Listed here are the mean nearest-neighbour distance, formation energy and density of 14 crystals that contain rubidium. All values were obtained from SevenNet-l3i5 calculations run in SevenNet.

| crystal | structure | mean nearest-neighbour distance (Å) | formation energy (eV/atom) | density (g/cm³) |
|---|---|---|---|---|
| CsRbLu2Se4 | P-1 | 3.0109 | -1.7057 | 5.920 |
| Rb2Cd8AsP5 | P2/m | 2.7398 | -0.2125 | 5.065 |
| CsRbGa6 | Cm | 2.8765 | -0.1572 | 4.993 |
| Rb6AlTlO6 | Cm | 2.3061 | -1.4954 | 4.481 |
| Rb2LuYMg8Sb8 | C2/m | 2.9486 | -0.5408 | 4.407 |
| RbCuSe | half-Heusler | 3.0418 | -0.0489 | 4.368 |
| Rb6AlInO6 | Cm | 2.2940 | -1.6325 | 4.072 |
| Rb6AlGaO6 | Cm | 2.2504 | -1.7286 | 4.024 |
| CsRbGeF6 | P3m1 | 2.1159 | -2.8004 | 3.954 |
| Rb2CdPbCl6 | P4/mmm | 2.8882 | -1.4864 | 3.481 |
| Rb2WCl6 | Fm-3m | 2.6728 | -1.4314 | 3.469 |
| RbNaGeF6 | P3m1 | 2.0007 | -2.7365 | 3.197 |
| RbNaSe | half-Heusler | 3.2870 | -0.9760 | 2.846 |
| CsRbTiCl6 | F-43m | 2.6606 | -1.8699 | 2.808 |

Of all entries, RbCuSe has the highest formation energy, at -0.0489 eV/atom, while CsRbGeF6 has the lowest formation energy, at -2.8004 eV/atom. Where a crystal has a larger mean nearest-neighbour distance than another, its formation energy is in most cases higher as well. An exception is found for CsRbLu2Se4 and Rb2Cd8AsP5: CsRbLu2Se4 has the larger mean nearest-neighbour distance of the two (3.0109 Å against 2.7398 Å), yet its formation energy is lower (-1.7057 eV/atom against -0.2125 eV/atom). Likewise, for RbNaSe and CsRbGa6 the mean nearest-neighbour distance is larger for RbNaSe (3.2870 Å against 2.8765 Å), while the formation energy of RbNaSe is lower (-0.9760 eV/atom against -0.1572 eV/atom). The series Rb6AlGaO6 -1.7286 eV/atom, Rb6AlInO6 -1.6325 eV/atom, Rb6AlTlO6 -1.4954 eV/atom differs only in one element, taken from successive rows of the same group. The formation energy rises steadily along it. Similar mean nearest-neighbour distance does not mean similar formation energy here: CsRbLu2Se4 and RbCuSe are at 3.0109 Å and 3.0418 Å in mean nearest-neighbour distance, but at -1.7057 eV/atom and -0.0489 eV/atom in formation energy.